# Maximum zone-centre phonon frequency without LO shift, mean nearest-neighbour distance and static permittivity of crystals of space group Pnnm

For 9 crystals of space group Pnnm, we worked out the maximum zone-centre phonon frequency without LO shift, mean nearest-neighbour distance and static permittivity. The method was r2SCAN, and the program was the unnamed code. The table shows the values. Unlike the other columns, the mean atomic mass is not calculated. It is taken from the formula.

| crystal | max. phonon at Γ, no LO shift (cm⁻¹) | mean atomic mass (u) | mean nearest-neighbour distance (Å) | static relative permittivity |
|---|---|---|---|---|
| CaI2 | 190.65 | 98 | 3.130 | 7.19 |
| SrCl2 | 230.26 | 53 | 2.897 | 6.78 |
| InSe | 234.97 | 97 | 2.648 | 15.97 |
| GaSe | 297.34 | 74 | 2.452 | 11.40 |
| InS | 338.16 | 73 | 2.525 | 13.63 |
| GaS | 399.18 | 51 | 2.318 | 10.15 |
| AlSe | 440.01 | 53 | 2.432 | 8.67 |
| AlS | 504.89 | 30 | 2.295 | 7.99 |
| Mg2C3 | 1753.25 | 17 | 1.671 | 10.15 |

There is no clear trend between static permittivity and mean atomic mass in this set of crystals. The static permittivity is highest for InSe, at 15.97. It is lowest for SrCl2, at 6.78.

Of the crystals in the table, 3 contain selenium. On average, their static permittivity is 12.01. For the remaining ones it is 9.32. In the series AlS 7.99, GaS 10.15, InS 13.63, one element moves down its group. The static permittivity goes up every time.